### Defect formation energy, maximum shift of a host atom and maximum gap near the Fermi level of point defects in crystals that contain platinum

Given below are defect formation energy, maximum shift of a host atom and maximum gap near the Fermi level of 6 point defects in crystals that contain platinum, as calculated with rev-vdW-DF2 using VASP.

| crystal | crystal structure | defect | defect formation energy (eV) | max. shift of a host atom (Å) | max. gap near the Fermi level (eV) |
|---|---|---|---|---|---|
| PtSnS4 | P3m1 | Ar interstitial, cell of 25 atoms | 2.3 | 0.39 | 0.3 |
| HfPtSe2S2 | Pm | Pt-on-S antisite (next to 1 Hf and 2 Pt), cell of 24 atoms | 1.6 | 0.23 | 0.5 |
| PtSnSe2S2 | P3m1 | Pt-on-S antisite (next to 3 Sn), cell of 24 atoms | 1.3 | 0.24 | 0.7 |
| PtSnSe3S | Pm | Pt-on-Se antisite (site 3 of 6), cell of 24 atoms | 0.8 | 0.31 | 0.3 |
| PdPtSe2S2 | P2_1/c | Se-on-S antisite, cell of 24 atoms | 0.2 | 0.07 | 0.3 |
| PtSn2Se2S4 | P-3m1 | Pt-on-Sn antisite, cell of 36 atoms | -0.3 | 0.17 | 0.4 |

The maximum shift of a host atom and the maximum gap near the Fermi level vary independently of each other in this set, as far as can be seen.